# Films that contain gallium and their calculated work function and density of states near the Fermi level

This entry collects the work function and density of states near the Fermi level of 10 films that contain gallium. The values are results of PBEsol calculations performed with Quantum ESPRESSO.

```
crystal           crystal structure                     film  work function (eV)  DOS within 0.2 eV of the Fermi level (states/eV per atom)
ScNbGa2(110)                 P4/mmm                   10.2 Å                 3.8                                                      0.729
TiGaSb(100)                    Fdd2                    7.9 Å                 4.2                                                      0.850
LiGa4CdIr2(110)                   –   8 Å, Cd at the surface                 4.2                                                      0.425
GaSb(100)                         –  14 Å, Sb at the surface                 4.3                                                      0.437
TiGa3(100)                        –   8 Å, Ga at the surface                 4.4                                                      0.728
ZnAl2Ga2Pt(010)                 R3m                    8.4 Å                 4.5                                                      0.470
ScGa4Mo2(101)                I4/mmm                    8.2 Å                 4.7                                                      0.544
Al2GaPt3(001)                     –   7 Å, Ga at the surface                 4.7                                                      0.325
Al7Ga2Pt6(10-10)                  –  11 Å, Ga at the surface                 4.8                                                      0.320
GaNi3(111)               Cu3Au type                    6.1 Å                 5.0                                                      1.077
```

For the crystals listed, knowledge of the density of states near the Fermi level gives little indication of the work function.